## Calculated effective hole mass and minimum direct gap of crystals of space group R3m

Calculations with HSE06+D3 in VASP 6.6.1 gave the effective hole mass and minimum direct gap of 11 crystals of space group R3m, which are listed here.

<table>
<tr><th>crystal</th><th>hole mass (mₑ)</th><th>minimum direct gap (eV)</th></tr>
<tr><td>CSO</td><td>4.12</td><td>6.4</td></tr>
<tr><td>SeCO</td><td>2.76</td><td>5.5</td></tr>
<tr><td>MoH3F3</td><td>1.51</td><td>4.7</td></tr>
<tr><td>WS2</td><td>0.65</td><td>2.4</td></tr>
<tr><td>MoS2</td><td>0.72</td><td>2.3</td></tr>
<tr><td>MoSe2</td><td>0.88</td><td>2.0</td></tr>
<tr><td>InBiS3</td><td>0.84</td><td>1.9</td></tr>
<tr><td>GaSe</td><td>0.35</td><td>1.9</td></tr>
<tr><td>InBiSe3</td><td>0.57</td><td>1.4</td></tr>
<tr><td>InBiTe3</td><td>0.41</td><td>1.3</td></tr>
<tr><td>Bi2Te3</td><td>0.22</td><td>0.7</td></tr>
</table>

Crystals with a larger minimum direct gap tend to have a larger effective hole mass. The tendency does not hold for WS2 and MoSe2. Although WS2 has the larger minimum direct gap, 2.4 eV compared with 2.0 eV, its effective hole mass of 0.65 mₑ is smaller than the 0.88 mₑ of MoSe2. Moving down the group in the series InBiS3 1.9 eV, InBiSe3 1.4 eV, InBiTe3 1.3 eV, the minimum direct gap drops at each step. The largest minimum direct gap in the table belongs to CSO, at 6.4 eV. The smallest minimum direct gap belongs to Bi2Te3, at 0.7 eV.